Table of minimum direct gaps: crystals that contain zirconium

I used FLEUR MaX-R8.1 with LDA (VWN) to calculate the minimum direct gaps of the 9 crystals that contain zirconium in this table. The geometries come from an earlier relaxation with PBE+D3(BJ). Mean atomic mass is taken from the formula and is not an output of the runs.

| crystal | minimum direct gap (eV) | mean atomic mass (u) |
|---|---|---|
| ZrS2 (P4_2/nmc) | 0.752 | 52 |
| ZrNCl (Pmmn) | 1.758 | 47 |
| ZrHf3S8 (C2/m) | 0.712 | 74 |
| ZrCl4 (P2/c) | 3.468 | 47 |
| ZrPbN2 (P3m1) | 0.904 | 82 |
| ZrTiO4 (P-3m1) | 2.357 | 34 |
| ZrSeS (P-3m1) | 1.041 | 67 |
| ZrSn4S10 (P-3m1) | 1.292 | 59 |
| ZrSeS (P3m1) | 1.120 | 67 |

On the whole, the mean atomic mass is lower where the minimum direct gap is larger. One pair that does not fit is ZrSeS (P3m1) (minimum direct gap 1.120 eV, mean atomic mass 67 u) and ZrS2 (minimum direct gap 0.752 eV, mean atomic mass 52 u). The minimum direct gap of ZrSeS (P3m1) is larger, and still its mean atomic mass is higher. Mean minimum direct gap: 0.983 eV for the 5 crystals that contain sulfur, 2.122 eV for the others.